### Point defects in crystals that contain nitrogen: distance to the site's neighbours and density of states near the Fermi level

The distance to the site's neighbours and density of states near the Fermi level given here for 15 point defects in crystals that contain nitrogen are computed values. They come from PBEsol calculations carried out with VASP 6.6.1.

| crystal | crystal structure | defect | mean distance to neighbours (Å) | DOS within 0.4 eV of the Fermi level (states/eV per atom) |
|---|---|---|---|---|
| InN | rock salt | S-doped, cell of 32 atoms | 2.521 | 0.054 |
| Na3N | P6/mmm | 8.33% O | 2.513 | 0.091 |
| HfNb2CN2 | P-3m1 | Si-doped, cell of 24 atoms | 2.454 | 0.355 |
| Zr6CN5 | P2/m | O-doped, cell of 24 atoms | 2.339 | 0.306 |
| ZrHfN2 | P-6m2 | 12.5% O, −1.2% biaxial strain in the (0001) plane | 2.286 | 0.286 |
| TaNb3N4 | Fmm2 | 25% B | 2.247 | 0.507 |
| TaN | WC type | 5.56% O | 2.242 | 0.072 |
| HfTi2N3 | P-3m1 | Zr-doped, cell of 24 atoms | 2.209 | 0.357 |
| W2Mo3N5 | P-6m2 | 12.5% Hf | 2.208 | 0.503 |
| Ti4Nb2C3N3 | Pm | 25% W | 2.156 | 0.369 |
| TiN | rock salt | 12.5% Sc | 2.154 | 0.397 |
| Ti2Mo2CN | I-4m2 | O-doped, cell of 30 atoms | 2.111 | 0.727 |
| Fe3N | P6_322 | S-doped, cell of 24 atoms | 2.103 | 0.960 |
| Ti2N | I4_1/amd | O-doped, cell of 30 atoms | 2.067 | 0.478 |
| V2N3 | P-3m1 | Mo-doped, cell of 35 atoms | 2.059 | 0.457 |

Crystals with a larger distance to the site's neighbours tend to have a lower density of states near the Fermi level. The trend is not strict. Si-doped HfNb2CN2 and TaN with 5.56% O run against this trend. Si-doped HfNb2CN2 has the larger distance to the site's neighbours (2.454 Å against 2.242 Å). Yet its density of states near the Fermi level is higher, at 0.355 states/eV per atom against 0.072 states/eV per atom.